## Crystals of space group P6/mmm: density and volume per atom

Using revPBE in VASP, we calculated the density and volume per atom of 9 crystals of space group P6/mmm, and the results are listed below. The mean atomic mass is not a calculated result. It follows directly from the formula.

```
crystal	density (g/cm³)	mean atomic mass (u)	volume per atom (Å³)
Re	20.2	186.2	15.3
HfB2	11.0	66.7	10.1
Co	9.1	58.9	10.7
Ni	8.6	58.7	11.4
Zn	6.7	65.4	16.1
V	6.1	50.9	13.9
Se	6.0	79.0	21.9
Ga	5.8	69.7	19.9
Ca	1.5	40.1	44.5
```

The table spans volume per atom values from 10.1 Å³ for HfB2 up to 44.5 Å³ for Ca. Crystals with a larger volume per atom tend to have a lower density, though there are exceptions. Exceptions exist. For Re, the volume per atom is 15.3 Å³ and the density 20.2 g/cm³, for Co they are 10.7 Å³ and 9.1 g/cm³, so the volume per atom of Re is larger while its density is higher. Why is Re denser than Co when its volume per atom is larger? Its mean atomic mass is 186.2 u, while that of Co is 58.9 u. With density equal to mean atomic mass over volume per atom, the heavier atoms outweigh the extra volume.

revPBE typically overestimates volumes slightly, and the densities are correspondingly a little too low.